Crystals of three elements: phonon-limited resistivity at 300 K and density

The table below lists the phonon-limited resistivity at 300 K and density of 8 crystals of three elements, calculated with PBEsol in the unnamed plane-wave code.

```json
[
  {"crystal": "AlCuRu2", "structure": "Pmm2", "resistivity from phonons at 300 K (μΩ cm)": 28.07, "density (g/cm³)": 9.3},
  {"crystal": "LaMg2Ge2", "structure": "P-3m1", "resistivity from phonons at 300 K (μΩ cm)": 21.19, "density (g/cm³)": 4.5},
  {"crystal": "Al3Ni2Ag", "structure": "P4/mmm", "resistivity from phonons at 300 K (μΩ cm)": 7.07, "density (g/cm³)": 6.5},
  {"crystal": "LiCu2P2", "structure": "I4/mmm", "resistivity from phonons at 300 K (μΩ cm)": 9.76, "density (g/cm³)": 4.7},
  {"crystal": "HfTi3N4", "structure": "P-6m2", "resistivity from phonons at 300 K (μΩ cm)": 18.67, "density (g/cm³)": 8.0},
  {"crystal": "VMoSi4", "structure": "C2/m", "resistivity from phonons at 300 K (μΩ cm)": 16.63, "density (g/cm³)": 5.6},
  {"crystal": "ZrHf3N4", "structure": "I4/mmm", "resistivity from phonons at 300 K (μΩ cm)": 11.76, "density (g/cm³)": 12.3},
  {"crystal": "InAg6Sn", "structure": "Fm-3m", "resistivity from phonons at 300 K (μΩ cm)": 6.82, "density (g/cm³)": 10.2}
]
```

The density ranged from 4.5 g/cm³ for LaMg2Ge2 to 12.3 g/cm³ for ZrHf3N4. No clear trend linked the density to the phonon-limited resistivity at 300 K in this set of crystals.